## Results for crystals of four elements: volume per atom, maximum atomic spin moment and formation energy

Each of the 14 crystals of four elements in the table was calculated with PBE+U in VASP, and the rows give the resulting volume per atom, maximum atomic spin moment and formation energy.

| crystal | structure | volume per atom (Å³) | max. spin moment of an atom (μB) | formation energy (eV/atom) |
|---|---|---|---|---|
| GdFeGe2O7 | Cmme | 11.89 | 6.8 | -2.434 |
| MgMnW2O8 | C2/m | 14.76 | 4.6 | -2.313 |
| LiMn2BiO4 | P4/nmm | 14.77 | 4.5 | -1.798 |
| K2NaMn2O4 | Fddd | 16.50 | 4.3 | -1.761 |
| Cs5FeNi2O6 | I-42d | 22.59 | 4.1 | -1.349 |
| RbFeCuF5 | Imma | 15.92 | 3.9 | -2.456 |
| CaYCo4O7 | C2 | 12.91 | 2.8 | -2.079 |
| Sr2CoB6O12 | R-3 | 11.14 | 2.8 | -2.864 |
| Ta2Zn2CoO8 | C2/c | 11.64 | 2.7 | -2.550 |
| CoAg2Ge2O6 | Fdd2 | 15.04 | 2.7 | -1.454 |
| YMgV2O6 | P2_1 | 10.93 | 1.9 | -2.998 |
| LiLaV3O8 | P3 | 12.30 | 1.0 | -2.772 |
| CaV4Ag3O12 | Im-3 | 10.87 | 0.8 | -1.942 |
| KAl8Co3O17 | R3m | 10.91 | 0.0 | -2.810 |

- The highest formation energy in this set belongs to Cs5FeNi2O6 (-1.349 eV/atom) and the lowest to YMgV2O6 (-2.998 eV/atom).
- As a rule, where the formation energy is higher, the volume per atom is larger too.
- The formation energy of CaV4Ag3O12 is higher than that of LiLaV3O8, -1.942 eV/atom compared with -2.772 eV/atom, and still its volume per atom is smaller: 10.87 Å³ for CaV4Ag3O12, 12.30 Å³ for LiLaV3O8.

The calculations describe each crystal as given, but they do not tell whether all of them can be made. Some of them exist only on paper.